Table of band gap and density for crystals of space group I-42m

The table below lists band gap and density for 7 crystals of space group I-42m, calculated with PBEsol in VASP.

```
crystal	band gap (eV)	density (g/cm³)
ZnCu2SiTe4	0.203	5.8
ZnGa2S4	1.970	3.9
CdAg2GeSe4	0.000	5.8
Zr3TiS8	0.558	4.0
VAu4O4	0.000	11.2
Zr2HfTaO8	0.000	8.5
MgAg2SiTe4	0.552	5.3
```

In most pairs of crystals, the one with the larger band gap has the lower density.